Listed here are 8 crystals that contain lithium together with their band gap, density of states near the Fermi level and mean nearest-neighbour distance, each obtained from a PBEsol calculation in VASP.

| crystal | structure | band gap (eV) | DOS within 0.2 eV of the Fermi level (states/eV per atom) | mean nearest-neighbour distance (Å) |
|---|---|---|---|---|
| Li2F | CdI2 type | 0.000 | 0.1 | 2.0174 |
| LiPbN | P4_2/mmc | 0.000 | 0.2 | 2.1278 |
| LiTlNi2 | P6_3/mmc | 0.000 | 0.6 | 2.4618 |
| LiMg2 | P-6m2 | 0.000 | 0.4 | 3.0683 |
| LiTlGe | P6_3mc | 0.000 | 0.2 | 2.7750 |
| LiV2InO6 | P4/mmm | 0.000 | 0.4 | 2.0104 |
| Li3CrS4 | P-43m | 0.000 | 0.5 | 2.2299 |
| LiPt | CsCl type | 0.000 | 0.3 | 2.5187 |

Of the crystals in the table, LiMg2 has the largest mean nearest-neighbour distance, at 3.0683 Å, and LiV2InO6 has the smallest, at 2.0104 Å. No consistent pattern links the density of states near the Fermi level to the mean nearest-neighbour distance among these crystals. The crystals Li2F and LiV2InO6 have nearly the same mean nearest-neighbour distance, 2.0174 Å and 2.0104 Å, but their density of states near the Fermi level differs clearly, at 0.1 states/eV per atom and 0.4 states/eV per atom.

With PBEsol, calculated band gaps tend to fall below the measured values.